Calculated values of elastic constant C33, maximum zone-centre phonon frequency without LO shift and elastic constant C13 are given for 14 crystals that contain scandium. All calculations were carried out in the unnamed plane-wave code at the PBE+D3(BJ) level.

```
crystal    structure  C33 (GPa)  max. phonon at Γ, no LO shift (cm⁻¹)  C13 (GPa)
ScInSiS         P3m1     126.87                                321.59      15.44
ScInGeS         P3m1     115.09                                282.91      19.26
ScInCS          P3m1      90.22                                616.05      36.23
ScAgO2        P4/mmm      88.54                                529.02      26.48
Sc2TeSe         P3m1      79.85                                275.33      32.96
ScBiTe2Se        R3m      64.67                                236.35      25.32
ScNbTe4        P-6m2      54.60                                240.45      17.10
ScSbTe2S         R3m      50.10                                256.93      18.49
ScNbSe4        P-6m2      48.64                                279.75      21.88
ScInSe3         P3m1      42.88                                327.93      16.58
Sc2SeS2        P-3m1      39.91                                367.69      14.15
Sc2I3Br3          R3      21.40                                270.06       3.55
Sc2Br3Cl3         R3      20.42                                325.20       3.29
Sc2Br3F3          R3      18.06                                391.66       4.36
```

The lowest maximum zone-centre phonon frequency without LO shift was calculated for ScBiTe2Se, 236.35 cm⁻¹, whereas ScInCS reaches the highest maximum zone-centre phonon frequency without LO shift in the set, 616.05 cm⁻¹. No tendency linking the elastic constant C33 to the maximum zone-centre phonon frequency without LO shift could be identified from these data. Separating the 4 crystals that contain tellurium from the others gives mean maximum zone-centre phonon frequencies without LO shift of 252.26 cm⁻¹ and 371.19 cm⁻¹, respectively.